Mean nearest-neighbour distance and density of crystals of space group Fmm2

Calculated mean nearest-neighbour distance and density for 12 crystals of space group Fmm2 (PBEsol, VASP). The mean atomic mass is not a calculated result but follows from the formula.

| crystal | mean nearest-neighbour distance (Å) | density (g/cm³) | mean atomic mass (u) |
|---|---|---|---|
| Hg4TeSeS2 | 2.67 | 9.094 | 134.1 |
| Zn3AlPd2Pt2 | 2.64 | 12.324 | 103.3 |
| In8AsP7 | 2.55 | 4.884 | 75.6 |
| Cu3Ag2Au | 2.47 | 10.906 | 100.6 |
| Al2In2As3P | 2.46 | 4.535 | 67.4 |
| TiAg4Se2S2 | 2.43 | 5.788 | 77.9 |
| Al3Cu2Ir | 2.42 | 8.118 | 66.7 |
| AlGaAsP | 2.39 | 3.911 | 50.7 |
| ZrHf6TaN8 | 2.23 | 13.412 | 90.9 |
| Ta4CN3 | 2.21 | 14.959 | 97.2 |
| TaNb3N4 | 2.21 | 10.055 | 64.5 |
| HfSi2SnO8 | 1.72 | 2.869 | 40.1 |

The mean atomic mass broadly follows the mean nearest-neighbour distance: a larger mean nearest-neighbour distance usually comes with a higher mean atomic mass. Al2In2As3P goes against this: its mean nearest-neighbour distance is larger than that of Ta4CN3 (2.46 Å against 2.21 Å), yet its mean atomic mass of 67.4 u is lower than the 97.2 u of Ta4CN3.

In8AsP7 and ZrHf6TaN8 also go against the trend. In8AsP7 has the larger mean nearest-neighbour distance (2.55 Å against 2.23 Å), yet its mean atomic mass is lower (75.6 u against 90.9 u). The largest mean nearest-neighbour distance in the table is that of Hg4TeSeS2 (2.67 Å), the smallest that of HfSi2SnO8 (1.72 Å).